This table contains 17 crystals of three elements. Their elastic constant C44, Young's modulus, volume per atom and Debye temperature were computed with SevenNet-l3i5 in SevenNet.

```
crystal   structure  C44 (GPa)  Young's modulus (GPa)  volume per atom (Å³)  elastic Debye temperature (K)
HfSi7C8        P3m1       45.4                  220.3                  11.2                            653
ScGa3O6          R3       64.8                  194.1                  10.5                            555
GaIrO4       I4_1md       91.7                  216.5                  10.7                            471
MgSnN2         P3m1       46.1                  133.6                  14.5                            443
AlGa2P3       I-4m2       53.0                  102.6                  20.8                            411
V6FePt         Pm-3       57.8                  152.3                  13.1                            357
Ga3AsP2        P3m1       31.6                   91.5                  21.7                            339
Ca3PbO        Pm-3m       35.9                   84.3                  23.3                            302
TaWC            R3m       51.8                  159.3                  13.5                            273
Zr5AuSn3   P6_3/mcm       34.7                  112.1                  22.2                            267
Ga3SbAs2       P3m1       23.1                   65.8                  25.6                            250
Mg14AgSb      P-6m2        8.3                   25.7                  22.4                            223
Zn5Te4S         R3m       18.0                   51.8                  27.7                            214
Ta6HgSn        Pm-3       19.5                  100.0                  18.9                            192
ZnGaCu2      P4/mmm       14.2                   40.9                  13.4                            189
CdSnAs2       I-42d       19.7                   43.8                  29.5                            188
ThAsTe       P4/nmm       27.0                   63.3                  27.6                            182
```

A higher Young's modulus is in general accompanied by a smaller volume per atom. One departure is seen for Zr5AuSn3, whose Young's modulus of 112.1 GPa is higher than the 40.9 GPa of ZnGaCu2, while its volume per atom of 22.2 Å³ is larger than the 13.4 Å³ of ZnGaCu2. For the 4 crystals that contain arsenic, the mean volume per atom amounts to 26.1 Å³. For all others it is 17.1 Å³.